### Crystals of the CdI2 type: volume per atom and density

For 9 crystals of the CdI2 type, the volume per atom and density given here were calculated with PBE+D4, using GPAW 26.7.0.

| crystal | volume per atom (Å³) | density (g/cm³) |
|---|---|---|
| HfTe2 | 29.0 | 8.278 |
| SnSe2 | 25.8 | 5.940 |
| ZrSe2 | 24.9 | 5.548 |
| SnS2 | 22.6 | 4.484 |
| ZrS2 | 22.3 | 3.861 |
| HfS2 | 22.1 | 6.074 |
| TaSe2 | 21.4 | 8.753 |
| TiSe2 | 21.0 | 5.432 |
| PtSe2 | 19.8 | 9.849 |

The volume per atom is largest for HfTe2 and smallest for PtSe2, with values of 29.0 Å³ and 19.8 Å³. In this table, the density and the volume per atom show no clear relation to each other. To obtain the density, divide the mean atomic mass (in u) by the volume per atom (in Å³) and multiply by 1.6605. The result is in g/cm³.